Surface energy and mean nearest-neighbour distance in a set of films with (001) faces

Listed below are 9 films with (001) faces together with their surface energy and mean nearest-neighbour distance, each obtained from an EAM calculation in LAMMPS.

```json
[
  {"crystal": "W5Mo2(001)", "crystal structure": "C2/m", "film": "10.5 Å", "surface energy (J/m²)": 2.711, "mean nearest-neighbour distance (Å)": 2.69},
  {"crystal": "W2Mo(001)", "crystal structure": "Fmmm", "film": "20.2 Å", "surface energy (J/m²)": 2.679, "mean nearest-neighbour distance (Å)": 2.73},
  {"crystal": "W3Mo2(001)", "crystal structure": "C2/m", "film": "14.9 Å", "surface energy (J/m²)": 2.545, "mean nearest-neighbour distance (Å)": 2.72},
  {"crystal": "Al2CoNi(001)", "crystal structure": "Cmcm", "film": "8.2 Å", "surface energy (J/m²)": 2.540, "mean nearest-neighbour distance (Å)": 2.43},
  {"crystal": "TaW2(001)", "crystal structure": "Fmmm", "film": "6.7 Å", "surface energy (J/m²)": 2.524, "mean nearest-neighbour distance (Å)": 2.77},
  {"crystal": "NiCu(001)", "crystal structure": "C2/m", "film": "4.2 Å", "surface energy (J/m²)": 1.735, "mean nearest-neighbour distance (Å)": 2.45},
  {"crystal": "Al(001)", "crystal structure": "fcc", "film": "22.1 Å", "surface energy (J/m²)": 1.002, "mean nearest-neighbour distance (Å)": 2.84},
  {"crystal": "Ag2Au3(001)", "crystal structure": "Immm", "film": "21.5 Å", "surface energy (J/m²)": 0.904, "mean nearest-neighbour distance (Å)": 2.82},
  {"crystal": "MgPb(001)", "crystal structure": "Pmma", "film": "16.0 Å", "surface energy (J/m²)": 0.482, "mean nearest-neighbour distance (Å)": 3.23}
]
```

As a rule, though not without exceptions, the crystals with a higher surface energy are those with a smaller mean nearest-neighbour distance. An exception is W2Mo(001) compared with NiCu(001): although the surface energy of W2Mo(001) is higher (2.679 J/m² against 1.735 J/m²), its mean nearest-neighbour distance is larger (2.73 Å against 2.45 Å). In terms of surface energy, W5Mo2(001) (2.711 J/m²) and MgPb(001) (0.482 J/m²) mark the two ends of the range.